For 12 crystals of space group Imm2 I calculated the minimum direct gap and density with PBE, running the calculations in SIESTA. The table lists the results.

| crystal | minimum direct gap (eV) | density (g/cm³) |
|---|---|---|
| RbK3Te4Se | 0.784 | 3.404 |
| Al2GaAs2P | 1.565 | 3.661 |
| Al3Sb2P | 0.971 | 3.647 |
| Ga5SbP4 | 0.500 | 4.315 |
| Cd4HgTe5 | 0.348 | 5.857 |
| Sr2ScBiO6 | 1.410 | 5.920 |
| ScAlGaN3 | 2.044 | 5.050 |
| ZrTi2GeO8 | 1.317 | 4.810 |
| Al2InAs2P | 1.347 | 3.911 |
| InAsTeS2 | 0.387 | 4.082 |
| Mg3Pb2SeS4 | 1.390 | 3.966 |
| ZnCd4Te5 | 0.676 | 5.449 |

The minimum direct gap and the density appear unrelated in this set of crystals. I find the highest density for Sr2ScBiO6 (5.920 g/cm³) and the lowest density for RbK3Te4Se (3.404 g/cm³).